Mean nearest-neighbour distance, formation energy and band gap of crystals that contain chlorine

The table lists the mean nearest-neighbour distance, formation energy and band gap of 8 crystals that contain chlorine, calculated with PBEsol in the unnamed plane-wave code. The mean atomic mass is not a result of the calculations but follows from the formula.

```
crystal             mean nearest-neighbour distance (Å)  mean atomic mass (u)  formation energy (eV/atom)  band gap (eV)
LiNbNCl (P-6m2)                                   2.229                  37.3                       -0.96            0.0
KMnAgCl6 (P312)                                   2.405                  46.1                       -1.06            0.7
Cd2AsCl (R3m)                                     2.595                  83.8                       -0.34            0.0
Cs2AlCuCl6 (Fm-3m)                                2.608                  56.9                       -1.55            0.6
Cs4GeSnCl12 (R-3m)                                2.658                  63.8                       -1.56            2.3
K5NaMnCl8 (Immm)                                  2.787                  37.1                       -1.79            2.5
Y2I2NCl (P-4m2)                                   2.838                  80.2                       -1.18            0.5
Cs3KI2Cl2 (I4/mmm)                                3.483                  95.3                       -1.79            4.1
```

Cs3KI2Cl2 has the largest mean nearest-neighbour distance in the table, 3.483 Å, and LiNbNCl the smallest, 2.229 Å. Crystals with a larger mean nearest-neighbour distance mostly have a lower formation energy. Compare Y2I2NCl with Cs4GeSnCl12: Y2I2NCl has the larger mean nearest-neighbour distance (2.838 Å versus 2.658 Å) but the higher formation energy (-1.18 eV/atom versus -1.56 eV/atom). The mean nearest-neighbour distance barely separates Cd2AsCl (2.595 Å) from Cs2AlCuCl6 (2.608 Å), while the formation energy does: -0.34 eV/atom against -1.55 eV/atom.